Calculated mean nearest-neighbour distance, Fermi velocity and density for 14 crystals that contain chlorine. Method: PBEsol. Code: VASP 6.6.1.

| crystal | mean nearest-neighbour distance (Å) | mean Fermi velocity (×10⁵ m/s) | density (g/cm³) |
|---|---|---|---|
| CoCl3 (ReO3 type) | 2.2750 | 2.297 | 2.913 |
| KTiPCl (R3m) | 2.6684 | 1.015 | 2.917 |
| TiHClO (Pmm2) | 1.6423 | 2.231 | 3.464 |
| AlCuNCl (R3m) | 2.0087 | 2.474 | 3.733 |
| MgNiAsCl (P-6m2) | 2.4690 | 2.292 | 3.902 |
| Mn2NCl (P3m1) | 1.9479 | 1.862 | 5.282 |
| In2SbCl (R-3m) | 3.0160 | 5.098 | 5.638 |
| Co2NCl (P3m1) | 1.9079 | 1.458 | 5.662 |
| NiAgPCl (R3m) | 2.3255 | 2.337 | 5.925 |
| Fe2AsCl (R3m) | 2.2766 | 1.296 | 6.181 |
| CdSnSbCl (Amm2) | 2.9603 | 7.420 | 6.366 |
| LaLuPCl (R3m) | 2.7383 | 4.950 | 6.901 |
| AuCl (rock salt) | 2.7186 | 3.847 | 9.604 |
| Au2BrCl (Amm2) | 2.7450 | 3.654 | 10.151 |

Trend: higher Fermi velocity, larger mean nearest-neighbour distance. It holds for most rows, not all. Compare AlCuNCl and KTiPCl. AlCuNCl has the higher Fermi velocity, 2.474 ×10⁵ m/s against 1.015 ×10⁵ m/s. But its mean nearest-neighbour distance is smaller, 2.0087 Å against 2.6684 Å. For Fermi velocity, CdSnSbCl is at the top with 7.420 ×10⁵ m/s and KTiPCl at the bottom with 1.015 ×10⁵ m/s.